**Computed values for crystals that contain palladium: mean nearest-neighbour distance, longitudinal speed of sound and Poisson's ratio**

Here is what I got for 15 crystals that contain palladium. The table lists their mean nearest-neighbour distance, longitudinal speed of sound and Poisson's ratio, all calculated with PET-MAD-S 1.6 in UPET.

```
crystal      structure  mean nearest-neighbour distance (Å)  longitudinal speed of sound (km/s)  Poisson's ratio
PdPb4             Ccce                                 2.91                                 2.3             0.37
La2Pd2Bi        P4/mbm                                 2.93                                 3.3             0.33
Pd2Bi2TeSe        P2_1                                 2.73                                 3.4             0.34
K2PdF4          P4/mmm                                 2.20                                 3.6             0.27
Ag3Pd3Sn2          R3m                                 2.79                                 3.7             0.41
Sr2AuPd3Ge4       C222                                 2.70                                 3.8             0.33
HfPdGe2         P4/mmm                                 2.80                                 3.9             0.35
LuPdGe          P6_3mc                                 2.66                                 4.0             0.32
AgPd            P4/mmm                                 2.82                                 4.0             0.35
Pd2SiSn         Pmn2_1                                 2.54                                 4.5             0.32
Pd2SiGe         Pmc2_1                                 2.46                                 5.0             0.31
PdPtSi2         Pmc2_1                                 2.43                                 5.0             0.31
Al3GaPd4            R3                                 2.57                                 5.2             0.30
PdPtIr2Si4          Pm                                 2.40                                 5.3             0.26
TiPdSi2         P2_1/m                                 2.43                                 5.3             0.38
```

La2Pd2Bi has the largest mean nearest-neighbour distance in the table at 2.93 Å, and K2PdF4 has the smallest mean nearest-neighbour distance at 2.20 Å. As a rough trend, the entries with a larger mean nearest-neighbour distance have a lower longitudinal speed of sound. I'd point to Al3GaPd4 and K2PdF4 as one exception. The mean nearest-neighbour distance is 2.57 Å for Al3GaPd4 and 2.20 Å for K2PdF4, while the longitudinal speed of sound is 5.2 km/s for Al3GaPd4 and 3.6 km/s for K2PdF4, so the longitudinal speed of sound of Al3GaPd4 is higher despite its larger mean nearest-neighbour distance.